Calculations with LDA in VASP gave the density of states near the Fermi level and change in volume per atom shown here for 6 point defects in crystals that contain aluminium.

| crystal | crystal structure | defect | DOS within 0.4 eV of the Fermi level (states/eV per atom) | change in volume (%) |
|---|---|---|---|---|
| Al4CuRu | R-3m | 25% Zn | 0.45 | −0.48 |
| AlCu | C2/m | 6.67% Ga | 0.20 | −0.03 |
| Al5Cu2 | P-1 | Ga-doped, cell of 35 atoms | 0.32 | 0.07 |
| AlCuPt2 | P4/mmm | Ga-doped, cell of 32 atoms | 0.24 | 0.29 |
| Al10CoMo | R-3 | Pt-doped, cell of 48 atoms | 0.47 | 1.01 |
| LiAlPI | R3m | Hg-doped, cell of 28 atoms | 0.22 | 2.82 |

The density of states near the Fermi level is highest for Pt-doped Al10CoMo (0.47 states/eV per atom) and lowest for AlCu with 6.67% Ga (0.20 states/eV per atom). A relation between change in volume per atom and density of states near the Fermi level cannot be made out from these values.